The table lists outward shift of the neighbours and maximum shift of a host atom for 6 point defects in crystals that contain ruthenium. All values were calculated with GFN1-xTB in tblite 0.8.0.

| crystal | crystal structure | defect | mean outward shift of neighbours (Å) | max. shift of a host atom (Å) |
|---|---|---|---|---|
| Ru3PbO8 | Cmmm | O vacancy (next to 1 O, 1 Pb and 2 Ru), cell of 23 atoms | -0.3 | 0.8 |
| IrRu3O8 | C2/m | O vacancy (site 3 of 3), cell of 23 atoms | -0.1 | 0.1 |
| Nb7Ru | I4/mmm | Nb vacancy (site 1 of 3), cell of 31 atoms | -0.1 | 0.1 |
| Ru | fcc | Ru vacancy, cell of 26 atoms | 0.0 | 0.0 |
| TiRu3O8 | R-3 | O vacancy (next to 2 Ru and 1 Ti), cell of 23 atoms | 0.1 | 0.3 |
| RuO2 | P4_2/mnm | Ru vacancy, cell of 23 atoms | 0.3 | 0.3 |

In this table, outward shift of the neighbours and maximum shift of a host atom show no clear relation. The largest outward shift of the neighbours in the table belongs to the Ru vacancy in RuO2, at 0.3 Å, and the smallest to the O vacancy in Ru3PbO8, at -0.3 Å.